The following table gathers 8 crystals of space group P-3m1, together with their densities of states near the Fermi level as calculated at the r2SCAN level in GPAW 26.7.0. The structures entering these calculations come from an earlier relaxation with rev-vdW-DF2. Keep in mind that the mean atomic mass needs no calculation at all: the formula alone determines it.

```
crystal    DOS within 0.2 eV of the Fermi level (states/eV per atom)  mean atomic mass (u)
Ga2Ge2S5                                                        0.08                    49
Ga2Ge2Se5                                                       0.14                    76
Ga2Sn2S5                                                        0.17                    60
WSn2S6                                                          0.18                    68
TaSn2S6                                                         0.23                    68
Ga2Ge2Te5                                                       0.34                   103
Tl2PbC2                                                         0.66                   128
PdReTe4                                                         0.84                   134
```

The density of states near the Fermi level is highest for PdReTe4, at 0.84 states/eV per atom, and lowest for Ga2Ge2S5, at 0.08 states/eV per atom. If you plot the mean atomic mass against the density of states near the Fermi level, most points follow a rising trend, so a higher density of states near the Fermi level usually means a higher mean atomic mass. Not every pair follows the trend. Compare WSn2S6 and Ga2Ge2Se5: the density of states near the Fermi level is 0.18 states/eV per atom for WSn2S6 and 0.14 states/eV per atom for Ga2Ge2Se5, while the mean atomic mass is 68 u and 76 u, so here the mean atomic mass is lower for the crystal whose density of states near the Fermi level is higher. Going down the group in Ga2Ge2S5 0.08 states/eV per atom, Ga2Ge2Se5 0.14 states/eV per atom, Ga2Ge2Te5 0.34 states/eV per atom, the density of states near the Fermi level increases from one member to the next. Averaged over the 4 crystals that contain sulfur, the density of states near the Fermi level comes to 0.17 states/eV per atom, compared with 0.49 states/eV per atom for the rest of the table.